Results for point defects in crystals that contain tantalum: maximum shift of a host atom and outward shift of the neighbours

Calculated values of maximum shift of a host atom and outward shift of the neighbours are reported here for 10 point defects in crystals that contain tantalum. All calculations used EAM as implemented in LAMMPS 22 Jul 2025.

```
crystal   crystal structure                                                    defect  max. shift of a host atom (Å)  mean outward shift of neighbours (Å)
Ta2Cu3Ag               P3m1                       Ta-on-Ag antisite, cell of 24 atoms                            0.2                                 −0.01
TaAl3                I4/mmm         Ta-on-Al antisite (site 2 of 2), cell of 36 atoms                            0.1                                  0.00
TaCoW2                F-43m                              Ta vacancy, cell of 31 atoms                            0.1                                 −0.07
Ta4Co3               P6/mmm               Ta vacancy (15-fold site), cell of 27 atoms                            0.1                                  0.02
TaCo6Mo              P4/mmm                              Mo vacancy, cell of 31 atoms                            0.1                                 −0.05
TaW5Mo2                  Pm  W vacancy (next to 1 Mo, 1 Ta and 6 W), cell of 31 atoms                            0.1                                 −0.06
TaW6Mo                 P2/m                              Ta vacancy, cell of 31 atoms                            0.1                                 −0.06
TaW3                  Fm-3m        W vacancy (next to 4 Ta and 4 W), cell of 31 atoms                            0.1                                 −0.07
Ta4WMo5              P4/mmm                Ta vacancy (site 2 of 2), cell of 39 atoms                            0.1                                 −0.04
Ta8Pt                I4/mmm               Ta vacancy (14-fold site), cell of 26 atoms                            0.1                                  0.00
```

Mean outward shift of the neighbours: −0.06 Å for the 5 crystals that contain tungsten, −0.01 Å for the remaining ones. Within this set, outward shift of the neighbours does not follow maximum shift of a host atom in any clear way.